Listed below are 13 crystals of space group P3m1 together with their densities of states near the Fermi level, as calculated in VASP at the r2SCAN+rVV10 level. The geometries used here come from an earlier relaxation with PBEsol. Bear in mind that the mean atomic mass is a property of the formula alone and not an output of the calculations.

| crystal | DOS within 0.2 eV of the Fermi level (states/eV per atom) | mean atomic mass (u) |
|---|---|---|
| WMoN2 | 0.62 | 77.0 |
| In2CuAu | 0.38 | 122.5 |
| Ti2SiGe3 | 0.38 | 57.0 |
| MnFe2PtGe2 | 0.45 | 84.5 |
| SiSn2C | 0.32 | 69.4 |
| Ga3SbAsP | 0.01 | 72.8 |
| SiGe3Pb2 | 0.11 | 110.1 |
| AlSb2P3 | 0.17 | 60.6 |
| Zn2SbBr | 0.13 | 83.1 |
| Ti2SiCN2 | 0.20 | 27.3 |
| SiSn2Pb | 0.14 | 118.2 |
| Li2Ga2InAs | 0.24 | 57.2 |
| SiGe2Pb | 0.16 | 95.1 |

The density of states near the Fermi level ranges from 0.01 states/eV per atom for Ga3SbAsP up to 0.62 states/eV per atom for WMoN2. Knowing the density of states near the Fermi level of a crystal here tells us little about its mean atomic mass. If we separate out the 3 crystals that contain antimony, their mean density of states near the Fermi level comes to 0.10 states/eV per atom, compared with 0.30 states/eV per atom for the rest.